**Calculated lattice parameter a, isotopically pure lattice thermal conductivity at 300 K and elastic constant C12 of crystals with the zinc-blende structure**

For 13 crystals with the zinc-blende structure, we calculated the lattice parameter a, isotopically pure lattice thermal conductivity at 300 K and elastic constant C12 with PET-OMat-S, using UPET, and the results are collected in the table below. The mean atomic mass is included for reference and is obtained from the formula alone, not from the calculations.

| crystal | mean atomic mass (u) | a (Å) | lattice thermal conductivity at 300 K, single isotopes (W/(m K)) | C12 (GPa) |
|---|---|---|---|---|
| BP | 20.89 | 4.55 | 456.7 | 68.2 |
| AlP | 28.98 | 5.51 | 91.4 | 60.2 |
| BeSe | 43.99 | 5.18 | 265.7 | 48.3 |
| SiGe | 50.36 | 5.60 | 160.6 | 46.1 |
| ZnSe | 72.18 | 5.74 | 16.8 | 44.0 |
| CdS | 72.23 | 5.94 | 18.4 | 46.5 |
| AlSb | 74.37 | 6.23 | 39.2 | 36.4 |
| InAs | 94.87 | 6.19 | 22.4 | 37.4 |
| CdSe | 95.69 | 6.21 | 10.7 | 38.4 |
| InSb | 118.29 | 6.63 | 10.9 | 31.2 |
| CdTe | 120.00 | 6.63 | 6.0 | 29.3 |
| InBi | 161.90 | 6.86 | 5.2 | 26.4 |
| HgTe | 164.09 | 6.67 | 1.7 | 28.5 |

As a rule, though not without exceptions, a higher elastic constant C12 goes along with a smaller lattice parameter a in this set. The trend does not hold for AlP and BeSe. Although the elastic constant C12 of AlP, 60.2 GPa, is higher than that of BeSe, 48.3 GPa, its lattice parameter a is larger, at 5.51 Å against 5.18 Å.